### Values of maximum shift of a host atom and defect formation energy for a set of hydrogen interstitials

Each row of the table is one of 7 hydrogen interstitials. The maximum shift of a host atom and defect formation energy are given for each. The calculations used SevenNet-l3i5 and were run in SevenNet 0.13.0.

```
crystal    crystal structure                            defect  max. shift of a host atom (Å)  defect formation energy (eV)
TaSiC2                   R3m  H interstitial, cell of 29 atoms                           0.07                         0.736
IrRu                 WC type  H interstitial, cell of 37 atoms                           0.08                         1.141
Ta2VC3                 P-3m1  H interstitial, cell of 25 atoms                           0.12                         1.130
Zr2HfTiO8                 Pm  H interstitial, cell of 25 atoms                           0.20                         0.989
TiO2                P4_2/mnm  H interstitial, cell of 25 atoms                           0.27                         0.202
Al2Ru                 I4/mmm  H interstitial, cell of 28 atoms                           0.27                         0.510
Si                       R-3  H interstitial, cell of 33 atoms                           0.49                        -1.063
```

Start with the extremes. The H interstitial in Si has the largest maximum shift of a host atom in the table, at 0.49 Å. The H interstitial in TaSiC2 has the smallest, at 0.07 Å. The defect formation energy and the maximum shift of a host atom tend to move in opposite directions in this table. A crystal with a higher defect formation energy will most often have a smaller maximum shift of a host atom. A few may break the pattern. Here is a case that breaks the rule. The H interstitial in Ta2VC3 has a defect formation energy of 1.130 eV, the H interstitial in TaSiC2 one of 0.736 eV. So the defect formation energy is higher for the H interstitial in Ta2VC3. Its maximum shift of a host atom is 0.12 Å, though, and that is larger than 0.07 Å for the H interstitial in TaSiC2. The defects are neutral. Their energies are for atoms exchanged with the pure elements.